The table lists the lattice parameter a, density and density of states near the Fermi level of 6 crystals of space group P-6m2 that contain germanium, calculated with LDA in the unnamed plane-wave code.

| crystal | a (Å) | density (g/cm³) | DOS within 0.2 eV of the Fermi level (states/eV per atom) |
|---|---|---|---|
| In2CdGeO6 | 3.45 | 6.7 | 0.1 |
| Si2GeSn | 4.02 | 4.4 | 0.1 |
| Co2Pd2SiGe | 4.07 | 9.7 | 0.7 |
| Pd2Ru2SiGe | 4.14 | 10.6 | 0.7 |
| Pd2Ir2SiGe | 4.15 | 14.1 | 0.5 |
| Pd2Pt2SiGe | 4.20 | 13.8 | 0.6 |

Crystals with a higher density mostly have a larger lattice parameter a as well. One exception is In2CdGeO6 against Si2GeSn: In2CdGeO6 has the higher density (6.7 g/cm³ against 4.4 g/cm³), yet its lattice parameter a is smaller (3.45 Å against 4.02 Å). The extremes of lattice parameter a are 4.20 Å for Pd2Pt2SiGe and 3.45 Å for In2CdGeO6.